The following table holds densities of states near the Fermi level of 8 crystals that contain sodium, as computed with WC in SIESTA 5.4.2. We take structures that were relaxed beforehand with PBE, not with the method of these calculations. The mean atomic mass follows from the formula of each crystal and is no output of the calculations.

| crystal | DOS within 0.2 eV of the Fermi level (states/eV per atom) | mean atomic mass (u) |
|---|---|---|
| NaYBi (I4/mmm) | 0.450 | 107 |
| NaSrIn2 (Heusler) | 0.528 | 85 |
| NaRu2BiO6 (R3) | 0.529 | 53 |
| NaRu2BiO6 (Cmm2) | 0.531 | 53 |
| NaRu2BiO6 (P4mm) | 0.545 | 53 |
| Na2AgSn (P6_3/mmc) | 0.568 | 68 |
| BaNa9 (P-6m2) | 0.582 | 34 |
| Na2CoNiAs2 (P-4m2) | 0.653 | 52 |

The density of states near the Fermi level spans from 0.450 states/eV per atom for NaYBi to 0.653 states/eV per atom for Na2CoNiAs2. We see a general tendency for a higher mean atomic mass to go with a lower density of states near the Fermi level. Not every pair follows the pattern. For Na2AgSn and NaRu2BiO6 (R3), the mean atomic masses are 68 u and 53 u, so Na2AgSn has the higher mean atomic mass, yet the densities of states near the Fermi level are 0.568 states/eV per atom and 0.529 states/eV per atom, and the density of states near the Fermi level of Na2AgSn is the higher one.